We calculate the effective electron mass, band gap, volume per atom and effective hole mass of 11 crystals that contain indium with PBE, using VASP, and collect the values in the table below.

| crystal | electron mass (mₑ) | band gap (eV) | volume per atom (Å³) | hole mass (mₑ) |
|---|---|---|---|---|
| Al2InN3 (Cmc2_1) | 0.246 | 2.161 | 12.158 | 0.613 |
| Al3GaIn2N6 (P31c) | 0.172 | 1.418 | 12.541 | 0.482 |
| Lu2AlGaIn2N6 (Pm) | 0.160 | 1.352 | 11.884 | 0.668 |
| AlGa3In2P6 (Pm) | 0.103 | 1.053 | 22.608 | 0.195 |
| Al5GaIn2N8 (P3m1) | 0.234 | 0.916 | 12.052 | 0.782 |
| Y3Sc2InN6 (Cm) | 0.313 | 0.666 | 13.461 | 0.583 |
| InAlN2 (P-6m2) | 0.128 | 0.652 | 12.955 | 0.606 |
| Ga3InN4 (Amm2) | 0.085 | 0.647 | 12.816 | 0.234 |
| In2Se3 (Cc) | 0.123 | 0.618 | 31.222 | 0.310 |
| YSc6InN8 (Cmmm) | 0.268 | 0.446 | 12.146 | 0.396 |
| Al2GaIn3As3P3 (P31m) | 0.060 | 0.349 | 24.942 | 0.122 |

The effective hole mass is largest for Al5GaIn2N8, at 0.782 mₑ, and smallest for Al2GaIn3As3P3, at 0.122 mₑ. Crystals with a larger volume per atom tend to have a smaller effective hole mass, though the relation is not strict. Compared with YSc6InN8, InAlN2 has a larger volume per atom, 12.955 Å³ against 12.146 Å³, but an effective hole mass that is larger, 0.606 mₑ against 0.396 mₑ.